**Mean nearest-neighbour distance, surface energy and work function of films that contain silicon: calculated values**

Each row of the table is one of 8 films that contain silicon. The columns give mean nearest-neighbour distance, surface energy and work function, calculated with PBE and the program VASP 6.6.1.

```
crystal          crystal structure    film  mean nearest-neighbour distance (Å)  surface energy (J/m²)  work function (eV)
NiRuSi2(010)                Pmn2_1   5.5 Å                               2.3310                  2.640                4.83
CoIrSi2(010)                Pmc2_1  12.4 Å                               2.2940                  2.680                4.70
RuSi(001)                    P2_13   9.5 Å                               2.4172                  2.105                4.60
ZrHfCo4Si4(010)               C2/m   5.6 Å                               2.3346                  2.543                4.51
Mn2SiGe(100)                  P2_1  13.9 Å                               2.3584                  1.463                4.30
CoNiSiGe(010)               Pmc2_1  17.8 Å                               2.2949                  1.883                4.29
LaSi(100)                     Cmcm  11.5 Å                               2.7779                  1.244                3.38
SrSi(001)                     Cmcm  12.1 Å                               2.8310                  0.587                2.85
```

Look at the column for the mean nearest-neighbour distance. Its largest entry, 2.8310 Å, is that of SrSi(001). Its smallest entry, 2.2940 Å, is that of CoIrSi2(010). The surface energy and the mean nearest-neighbour distance are roughly opposed here. A higher surface energy generally comes with a smaller mean nearest-neighbour distance. An exception to the trend: ZrHfCo4Si4(010) has a higher surface energy than CoNiSiGe(010) (2.543 J/m² against 1.883 J/m²), but a larger mean nearest-neighbour distance (2.3346 Å against 2.2949 Å).